### Crystals of space group P4/mmm that contain oxygen, calculated shear modulus and formation energy

Below are shear modulus and formation energy of 11 crystals of space group P4/mmm that contain oxygen. All values were calculated in SevenNet with SevenNet-l3i5.

```
crystal     shear modulus (GPa)  formation energy (eV/atom)
La2AlGaO6                104.18                     −2.9609
Ba3ZrSn2O9                89.58                     −2.5406
SrHf2PbO6                 87.56                     −2.9533
Ba2ZrRuO6                 83.56                     −2.4606
TiZn2SiO6                 80.48                     −1.8319
TiGe2SnO6                 69.89                     −1.4374
KLaNb2O6                  66.37                     −2.6714
ZrTiGe2O6                 61.62                     −1.9340
SrCaCu2O4                 59.84                     −1.7489
ZrGe2SnO6                 55.11                     −1.4540
Rb2Sn2O5                  36.78                     −1.4578
```

A higher formation energy tends to go with a lower shear modulus, with some exceptions. TiGe2SnO6 is an exception: its formation energy is higher than that of SrCaCu2O4 (−1.4374 eV/atom against −1.7489 eV/atom), yet its shear modulus is higher (69.89 GPa against 59.84 GPa). Ba2ZrRuO6 and KLaNb2O6 also depart from the tendency: the formation energy of Ba2ZrRuO6 is higher (−2.4606 eV/atom against −2.6714 eV/atom), but its shear modulus is higher (83.56 GPa against 66.37 GPa). For the 3 crystals that contain germanium, the formation energy averages −1.6085 eV/atom. The remaining crystals average −2.3282 eV/atom.